### Point defects in crystals that contain aluminium and their maximum shift of a host atom, outward shift of the neighbours and defect formation energy

We consider 20 point defects in crystals that contain aluminium. Their maximum shift of a host atom, outward shift of the neighbours and defect formation energy were calculated with MACE at the MACE-MPA-0 level and are listed below.

| crystal | crystal structure | defect | max. shift of a host atom (Å) | mean outward shift of neighbours (Å) | defect formation energy (eV) |
|---|---|---|---|---|---|
| Al4AsP3 | Amm2 | P-on-As antisite, −1.2% biaxial strain in the (001) plane, cell of 32 atoms | 0.068 | −0.06 | −0.414 |
| Al3GaAs3P | R3m | Al-on-P antisite, cell of 32 atoms | 0.152 | 0.09 | 1.917 |
| AlInCu2O4 | C2/m | O vacancy (next to 2 Al, 1 Cu and 1 In), −0.5% biaxial strain in the (001) plane, cell of 31 atoms | 0.847 | −0.09 | 4.211 |
| Al2O3 | R3m | O vacancy (site 2 of 3), cell of 34 atoms | 0.742 | −0.11 | 7.366 |
| Al3GaSb3As | R3m | Sb vacancy (next to 1 Al and 3 Ga), cell of 31 atoms | 1.057 | −0.32 | 2.465 |
| Sr5Al9 | R-3m | Al vacancy (3-fold site), cell of 27 atoms | 0.214 | −0.08 | 0.659 |
| AlGa4AsP4 | Cm | Ga vacancy (site 3 of 4), cell of 29 atoms | 0.133 | −0.12 | 2.815 |
| Al2In2PN3 | Pm | Al-on-In antisite (next to 2 N and 2 P), −2.4% biaxial strain in the (001) plane, cell of 32 atoms | 0.299 | −0.21 | −3.006 |
| Ti6Al5Ga | C2/m | Ga-on-Al antisite (site 1 of 3), cell of 36 atoms | 0.025 | 0.00 | −0.139 |
| AlCu | R-3m | Cu-on-Al antisite, cell of 32 atoms | 0.065 | −0.02 | 0.118 |
| Al3InSb4 | Pmm2 | In-on-Al antisite (site 2 of 2), cell of 32 atoms | 0.127 | 0.13 | 0.135 |
| ZnAlInSe4 | I-4 | Al vacancy, cell of 34 atoms | 0.112 | −0.05 | 4.573 |
| TiAlNi2 | Heusler | Al vacancy, cell of 31 atoms | 0.041 | −0.04 | 3.090 |
| Al5CuWMo | P4/mmm | W-on-Mo antisite, cell of 32 atoms | 0.031 | 0.00 | 0.481 |
| Al2SbAs | P-4m2 | Sb vacancy, cell of 31 atoms | 0.625 | −0.54 | 2.510 |
| Al2CoNi | P4/mmm | Al vacancy, cell of 31 atoms | 0.060 | −0.02 | 2.745 |
| Al | fcc | Al vacancy, cell of 35 atoms | 0.044 | −0.04 | 0.677 |
| TaAlCu | Amm2 | Cu-on-Al antisite (next to 4 Al, 2 Cu and 6 Ta), cell of 36 atoms | 0.110 | −0.01 | 0.557 |
| AlSb | P1 | Al-on-Sb antisite (site 1 of 5), cell of 30 atoms | 0.240 | −0.11 | 0.313 |
| Al8Mo3 | C2/m | Mo vacancy (11-fold site), cell of 32 atoms | 0.184 | −0.02 | 0.545 |

The In-on-Al antisite in Al3InSb4 shows the largest outward shift of the neighbours in the table (0.13 Å), while the smallest belongs to the Sb vacancy in Al2SbAs (−0.54 Å). In general, a larger outward shift of the neighbours goes together with a smaller maximum shift of a host atom. Not every pair follows this pattern. For the Al-on-P antisite in Al3GaAs3P the outward shift of the neighbours is 0.09 Å and for the Al vacancy in TiAlNi2 it is −0.04 Å, so the Al-on-P antisite in Al3GaAs3P has the larger outward shift of the neighbours, yet the maximum shift of a host atom of the Al-on-P antisite in Al3GaAs3P, 0.152 Å, is larger than the 0.041 Å of the Al vacancy in TiAlNi2. For the 4 crystals that contain antimony, the outward shift of the neighbours averages −0.21 Å, against −0.05 Å for the other crystals. The energies listed are for neutral defects, where atoms are exchanged with the pure elements.